Calculated values of surface energy and mean nearest-neighbour distance are tabulated for 8 films with (11-20) faces. The method is MACE-MPA-0 and the program MACE.

| crystal | crystal structure | film | surface energy (J/m²) | mean nearest-neighbour distance (Å) |
|---|---|---|---|---|
| BN(11-20) | wurtzite | 6.4 Å | 2.798 | 1.49 |
| NbMoN2(11-20) | P6_3/mmc | 7.3 Å | 2.029 | 2.09 |
| TaCr3CN3(11-20) | P3m1 | 6.9 Å | 1.720 | 1.95 |
| Mg2ZnCdO4(11-20) | P3m1 | 8.4 Å | 0.951 | 1.98 |
| GaAlAs2(11-20) | R3m | 6.1 Å | 0.624 | 2.45 |
| SrCd2SbP(11-20) | P3m1 | 6.8 Å | 0.510 | 2.79 |
| MgZn3Se2S2(11-20) | P3m1 | 9.8 Å | 0.289 | 2.39 |
| LiCl(11-20) | wurtzite | 13.7 Å | 0.203 | 2.36 |

Crystals with a higher surface energy mostly have a smaller mean nearest-neighbour distance. Compare GaAlAs2(11-20) with LiCl(11-20): the surface energy is 0.624 J/m² and 0.203 J/m² respectively, so GaAlAs2(11-20) has the higher surface energy, yet its mean nearest-neighbour distance is larger (2.45 Å against 2.36 Å). The surface energy ranges from 0.203 J/m² for LiCl(11-20) to 2.798 J/m² for BN(11-20). Splitting the table, the 3 crystals that contain nitrogen average 2.182 J/m² in surface energy, while the others average 0.515 J/m².